# Calculated band gaps for crystals that contain aluminium

The table below lists the band gaps of 8 crystals that contain aluminium, which I calculated with r2SCAN in the unnamed plane-wave code. Structural relaxation was done separately, with PBE, before the calculations reported here. Unlike the calculated columns, the mean atomic mass needs nothing beyond the formula.

```
crystal        structure  mean atomic mass (u)  band gap (eV)
AlGaBi2               Cm                 128.7           0.00
Al3Cu5             P-6m2                  49.8           0.00
TiNbAl2Ru4          R-3m                  74.9           0.00
TiAl2GaSb2As2       Pmm2                  70.6           0.00
AlGaAg2Se4          Aem2                  78.5           0.21
Al2GaTe2S2            Pm                  63.3           0.62
AlInCdO4             R3m                  45.5           1.42
AlInO3               R3m                  38.0           2.65
```

I see a tendency for the band gap to run against the mean atomic mass: where the mean atomic mass is higher, the band gap is mostly smaller. One exception is AlGaAg2Se4: its mean atomic mass is higher than that of Al3Cu5 (78.5 u against 49.8 u), yet its band gap is larger (0.21 eV against 0.00 eV). Averaged over the 4 crystals that contain gallium, the band gap is 0.21 eV, against 1.02 eV for the rest.